For 8 crystals that contain oxygen, the density and volume per atom below were calculated with PBEsol+D3(BJ) in SIESTA.

```
crystal         structure  density (g/cm³)  volume per atom (Å³)
Ba2PbO4            I4/mmm              7.4                17.463
SiGe2PbN4O2            P1              5.6                13.940
PH13C16O2             P-1              1.5                 9.022
Li2O         antifluorite              2.1                 7.840
ZnO             rock salt              7.2                 9.442
MgGeO3               C2/c              4.4                10.856
GeSnO4               Cmmm              6.5                10.945
Al2O3                 R3m              3.8                 9.011
```

As a tendency, the volume per atom is larger where the density is higher. ZnO and SiGe2PbN4O2 go against it. Although the density of ZnO (7.2 g/cm³) is higher than that of SiGe2PbN4O2 (5.6 g/cm³), its volume per atom (9.442 Å³) is smaller than the 13.940 Å³ of SiGe2PbN4O2. Density is the mean atomic mass divided by the volume per atom. With the mass in u and the volume in Å³, multiplying by 1.6605 gives g/cm³. At 7.4 g/cm³, the density of Ba2PbO4 is the highest. At 1.5 g/cm³, that of PH13C16O2 is the lowest.